The following table gathers calculated values of the volume per atom and net spin moment per atom for 11 crystals of three elements. All of them come from PBE+U calculations carried out in VASP 6.6.1.

| crystal | structure | volume per atom (Å³) | net moment per atom (μB) |
|---|---|---|---|
| Gd5Ga3B | P6_3/mcm | 24.52 | 4.152 |
| BaV3O6 | R3m | 11.48 | 0.500 |
| K6Ni2O5 | C2/m | 20.01 | 0.000 |
| KCoO2 | I-42d | 15.36 | 0.000 |
| Mn4O3F9 | C2 | 12.26 | 0.812 |
| Na8Ni5O10 | Cm | 13.30 | 0.087 |
| Eu2LuGe3 | Fddd | 26.14 | 2.385 |
| InFeF6 | P4_2nm | 14.88 | 0.625 |
| GdAlCo4 | P6/mmm | 14.39 | 0.490 |
| Gd2SeCl4 | C2/c | 25.66 | 0.000 |
| MgNi4O5 | P4/mmm | 9.43 | 0.200 |

Compare Eu2LuGe3 and Gd2SeCl4: the volume per atom is 26.14 Å³ and 25.66 Å³, nearly identical, whereas the net spin moment per atom is 2.385 μB and 0.000 μB. In this table, the volume per atom and the net spin moment per atom show no clear relation to each other. Averaged over the 6 crystals that contain oxygen, the net spin moment per atom is 0.267 μB, compared with 1.530 μB for the remaining ones.